For 11 crystals that contain germanium, the table gives density and mean nearest-neighbour distance. The values come from PET-OMat-S calculations run in UPET. The column of mean atomic mass is taken from the formulas alone.

| crystal | structure | density (g/cm³) | mean atomic mass (u) | mean nearest-neighbour distance (Å) |
|---|---|---|---|---|
| CsGeI2Br | Pmm2 | 4.4 | 108 | 3.14 |
| ZrHfSi2Ge2 | F222 | 7.5 | 79 | 2.70 |
| Na2Ni3Pd3Ge4 | P6/mmm | 6.9 | 69 | 2.57 |
| Ni6SiGe | P4/mmm | 8.5 | 57 | 2.47 |
| ZrHf2GeO8 | R3m | 8.5 | 54 | 2.14 |
| ZnCu2GeS4 | Ama2 | 4.2 | 49 | 2.28 |
| Si3Ge2 | R-3m | 3.5 | 46 | 2.40 |
| CoNiSi3Ge | R3m | 5.6 | 46 | 2.33 |
| Cu2GeSnO6 | R3 | 6.4 | 41 | 1.98 |
| Si13Ge3 | Pm | 2.9 | 36 | 2.37 |
| Si6GeC3 | Cm | 3.2 | 28 | 1.91 |

The largest mean nearest-neighbour distance in the table belongs to CsGeI2Br, at 3.14 Å, and the smallest to Si6GeC3, at 1.91 Å. Crystals with a larger mean nearest-neighbour distance mostly have a higher mean atomic mass as well. Si13Ge3 and ZrHf2GeO8 go against this: Si13Ge3 has the larger mean nearest-neighbour distance of the two (2.37 Å against 2.14 Å), yet its mean atomic mass is lower, 36 u against 54 u. Calculations of this kind do not show whether all of these crystals can be made, and some exist only on paper.